## Density and mean nearest-neighbour distance for crystals that contain silicon

We calculated the density and mean nearest-neighbour distance for 10 crystals that contain silicon with PBEsol in VASP 6.6.1, and the results are listed below. The mean atomic mass is worked out from the formula, not from the calculations.

| crystal | structure | density (g/cm³) | mean atomic mass (u) | mean nearest-neighbour distance (Å) |
|---|---|---|---|---|
| BaSi2 | I4_1/amd | 4.3 | 64.5 | 2.66 |
| TiNiSi | P-62m | 5.8 | 44.9 | 2.40 |
| Si5Sn3 | Cmm2 | 4.1 | 62.1 | 2.47 |
| TiSi2GeO8 | P-1 | 4.8 | 25.4 | 1.80 |
| BaLaAl2Si2 | P6mm | 4.2 | 64.4 | 2.79 |
| Hf3Ti5Si8 | Pmm2 | 6.7 | 62.5 | 2.60 |
| Ti2CoNi3Si6 | Amm2 | 5.1 | 41.6 | 2.34 |
| Nb3Si | Cu3Au type | 7.7 | 76.7 | 2.86 |
| Hf4Ta5MoSi6 | P3 | 11.9 | 117.7 | 2.62 |
| ZnCu2SiTe4 | I-4 | 5.8 | 91.4 | 2.55 |

There is a tendency here: a larger mean nearest-neighbour distance usually goes along with a higher mean atomic mass. The trend is not followed by BaLaAl2Si2 and ZnCu2SiTe4. The mean nearest-neighbour distance of BaLaAl2Si2 is larger (2.79 Å, against 2.55 Å for ZnCu2SiTe4), while the mean atomic mass of BaLaAl2Si2, at 64.4 u, is lower than the 91.4 u of ZnCu2SiTe4. A further exception shows up when we compare Nb3Si with Hf4Ta5MoSi6. Even though Nb3Si has the larger mean nearest-neighbour distance of the two (2.86 Å versus 2.62 Å), the mean atomic mass of Nb3Si is lower, with 76.7 u while Hf4Ta5MoSi6 reaches 117.7 u.